The following 11 crystals of space group Pmm2 that contain hafnium are listed with their lattice parameter a and density of states near the Fermi level, as calculated with LDA in the program SIESTA.

| crystal | a (Å) | DOS within 0.2 eV of the Fermi level (states/eV per atom) |
|---|---|---|
| HfTiCuAs3 | 3.5241 | 0.45 |
| HfTiCuP3 | 3.3934 | 0.42 |
| HfTa3Si4 | 3.3558 | 0.41 |
| Sc2HfNbAg4 | 2.9375 | 0.93 |
| HfTiCuSb3 | 3.7448 | 0.63 |
| Zr2HfMoN4 | 3.1395 | 0.38 |
| ZrHf3 | 3.1239 | 0.83 |
| HfTiCuBi3 | 3.8515 | 0.68 |
| HfSiC2 | 2.6289 | 0.35 |
| Zr2HfTiN4 | 3.1372 | 0.34 |
| HfAlCoCu | 2.7495 | 0.64 |

Knowing the lattice parameter a of a crystal in this table says little about its density of states near the Fermi level.